Crystals that contain potassium, calculated band gap, formation energy and mean nearest-neighbour distance

The band gap, formation energy and mean nearest-neighbour distance below were calculated for 15 crystals that contain potassium with r2SCAN, using VASP.

```
crystal	structure	band gap (eV)	formation energy (eV/atom)	mean nearest-neighbour distance (Å)
K2MoO4	spinel	4.989	-2.278	2.05
KAlMo2O8	P-3m1	4.314	-2.485	1.86
KSn4P3O12	R3c	4.116	-2.131	1.72
KYHf2O6	P4/mmm	3.653	-3.534	2.18
KLaZrSnO6	P-42_1m	3.590	-2.961	2.18
KLaZr2O6	P4/mmm	3.586	-3.537	2.23
KBaGeO3F	P-6m2	3.374	-2.361	2.09
RbKS	P4/nmm	2.695	-1.215	3.17
KYSn2O6	P4/mmm	2.335	-2.311	2.17
RbKSn2O3	R-3m	1.391	-1.619	2.32
KLiHgTe2	I-4m2	0.980	-0.873	3.06
K6Au2Si3Ge5	Pm	0.814	-0.270	2.79
K2NaSb	P6_3mc	0.747	-0.513	3.30
KLaRu2O6	I-42m	0.000	-1.961	2.10
KZnBi	P4/nmm	0.000	-0.351	3.09
```

The formation energy is highest for K6Au2Si3Ge5, at -0.270 eV/atom, and lowest for KLaZr2O6, at -3.537 eV/atom. Crystals with a larger band gap mostly have a lower formation energy. Against this tendency, the band gap of K2MoO4 exceeds that of KLaZr2O6 (4.989 eV against 3.586 eV), while its formation energy is higher: -2.278 eV/atom against -3.537 eV/atom. Averaged over the 10 crystals that contain oxygen, the formation energy is -2.518 eV/atom. Over the remaining crystals it is -0.644 eV/atom.